**Calculated volume per atom, density and formation energy for crystals of space group P-6m2 that contain selenium**

The table below covers 19 crystals of space group P-6m2 that contain selenium. Its columns give the volume per atom, density and formation energy. None of these values was measured. They come from LDA calculations in SIESTA. The mean atomic mass is not a calculated result. It follows from the formula.

<table>
<tr><th>crystal</th><th>volume per atom (Å³)</th><th>density (g/cm³)</th><th>mean atomic mass (u)</th><th>formation energy (eV/atom)</th></tr>
<tr><td>WTeSe</td><td>21.9</td><td>9.9</td><td>130.1</td><td>-0.23</td></tr>
<tr><td>WSeS</td><td>18.3</td><td>8.9</td><td>98.3</td><td>-0.81</td></tr>
<tr><td>ReWSe2S2</td><td>18.4</td><td>8.9</td><td>98.7</td><td>-0.51</td></tr>
<tr><td>NbW3Se8</td><td>19.8</td><td>8.9</td><td>106.3</td><td>-0.64</td></tr>
<tr><td>PtMoTe2Se2</td><td>21.9</td><td>8.9</td><td>117.4</td><td>-0.26</td></tr>
<tr><td>TaMoTe2Se2</td><td>22.4</td><td>8.5</td><td>115.0</td><td>-0.41</td></tr>
<tr><td>TaNbW2Se4S4</td><td>18.9</td><td>7.9</td><td>90.5</td><td>-0.94</td></tr>
<tr><td>HgPbSe2</td><td>32.0</td><td>7.3</td><td>141.4</td><td>-0.13</td></tr>
<tr><td>NbBiSe4</td><td>23.8</td><td>7.2</td><td>103.0</td><td>-0.37</td></tr>
<tr><td>Mn2TeSe</td><td>18.7</td><td>7.0</td><td>79.1</td><td>-0.02</td></tr>
<tr><td>Sn2Te3Se</td><td>28.5</td><td>6.8</td><td>116.5</td><td>-0.10</td></tr>
<tr><td>GaTlTeSe</td><td>29.5</td><td>6.8</td><td>120.2</td><td>-0.23</td></tr>
<tr><td>MoSnSe4</td><td>22.2</td><td>6.6</td><td>88.4</td><td>-0.29</td></tr>
<tr><td>NbSbSe4</td><td>23.0</td><td>6.4</td><td>88.4</td><td>-0.39</td></tr>
<tr><td>CdPbSe2</td><td>31.9</td><td>6.2</td><td>119.4</td><td>-0.23</td></tr>
<tr><td>In2TeSe</td><td>31.3</td><td>5.8</td><td>109.1</td><td>-0.39</td></tr>
<tr><td>MgPbSe2</td><td>31.9</td><td>5.1</td><td>97.4</td><td>-0.62</td></tr>
<tr><td>Sc2GaInSe6</td><td>24.9</td><td>5.0</td><td>74.8</td><td>-0.94</td></tr>
<tr><td>MgSnTeSe</td><td>34.6</td><td>4.2</td><td>87.4</td><td>-0.37</td></tr>
</table>

- Of all crystals here, MgSnTeSe has the largest volume per atom: 34.6 Å³. WSeS has the smallest volume per atom: 18.3 Å³.
- Crystals with a higher density tend to have a smaller volume per atom.
- HgPbSe2 and NbSbSe4 break the pattern. HgPbSe2 has the higher density, at 7.3 g/cm³ against 6.4 g/cm³. Its volume per atom, 32.0 Å³, is larger than the 23.0 Å³ of NbSbSe4.
- The atoms of HgPbSe2 are heavier on average than those of NbSbSe4: 141.4 u against 88.4 u. That is enough to make HgPbSe2 the denser crystal, even with its larger volume per atom. Density is just mean atomic mass divided by volume per atom.
- Also look at TaMoTe2Se2 and Mn2TeSe. With 8.5 g/cm³, TaMoTe2Se2 has a higher density than Mn2TeSe, which has 7.0 g/cm³. The volume per atom does not follow. It is 22.4 Å³ for TaMoTe2Se2 and 18.7 Å³ for Mn2TeSe. So the volume per atom of TaMoTe2Se2 is larger.
- The crystal TaMoTe2Se2 has the larger volume per atom, yet it is the denser of the two. The reason is atomic mass. Its atoms weigh 115.0 u on average, against 79.1 u for Mn2TeSe. Density is mean atomic mass over volume per atom, so the heavier atoms more than make up for the extra room.
- The 3 crystals that contain lead have a mean volume per atom of 31.9 Å³. For the others the mean is 23.6 Å³.
- Here is a pair with almost the same density: HgPbSe2 at 7.3 g/cm³, NbBiSe4 at 7.2 g/cm³. The volume per atom tells them apart. It is 32.0 Å³ for HgPbSe2 and 23.8 Å³ for NbBiSe4.